We calculated the maximum atomic spin moment and density of states near the Fermi level of 13 single layers using LDA as implemented in GPAW, and the results are collected in the following table. Prior to these calculations, all structures were relaxed with PBE+D3(BJ).

```
crystal    max. spin moment of an atom (μB)  DOS within 0.2 eV of the Fermi level (states/eV per atom)
MnS2                                  2.694                                                        0.4
Fe2AsCl                               2.270                                                        0.4
MnFeTeSe                              1.987                                                        0.8
FeCoO4                                1.891                                                        0.7
VCl3                                  1.778                                                        1.0
TiVTe2Se2                             0.956                                                        0.7
VPtSe3S                               0.814                                                        0.6
TiBr3                                 0.754                                                        0.8
TiCl3                                 0.723                                                        0.7
VAsBr                                 0.459                                                        1.0
NbVSnS6                               0.407                                                        0.5
TiPS3                                 0.227                                                        0.6
VSnSe4                                0.036                                                        0.4
```

The maximum atomic spin moment ranges from 0.036 μB for VSnSe4 to 2.694 μB for MnS2. No systematic connection between the maximum atomic spin moment and the density of states near the Fermi level is apparent in these data. For the 3 crystals that contain iron, the mean maximum atomic spin moment amounts to 2.049 μB, whereas the other crystals have a mean of 0.885 μB.